Computed maximum gap near the Fermi level and maximum shift of a host atom for point defects in crystals that contain indium

For 7 point defects in crystals that contain indium, the maximum gap near the Fermi level and maximum shift of a host atom were calculated with PBE, using VASP, and are collected in the table.

```
crystal    crystal structure                                             defect  max. gap near the Fermi level (eV)  max. shift of a host atom (Å)
AlGaIn2P4              P-42m                   O interstitial, cell of 33 atoms                                 1.1                          0.517
ScInN2                  Amm2  Sc-on-In antisite (site 2 of 3), cell of 24 atoms                                 0.9                          0.075
TaInO4                  P2/c                  In interstitial, cell of 25 atoms                                 1.9                          0.612
Al4GaInN6               P3m1          N vacancy (site 2 of 6), cell of 35 atoms                                 1.3                          0.088
Sc3AlInN5               Imm2         Sc vacancy (site 3 of 3), cell of 29 atoms                                 1.6                          0.319
InAgTeSe          I2_12_12_1                  In interstitial, cell of 33 atoms                                 0.3                          1.466
AlInAsP                 Pmm2                As-on-In antisite, cell of 32 atoms                                 0.4                          0.046
```

The maximum gap near the Fermi level and the maximum shift of a host atom do not appear to be related in any clear way here. The In interstitial in InAgTeSe shows the largest maximum shift of a host atom of the table and the As-on-In antisite in AlInAsP the smallest.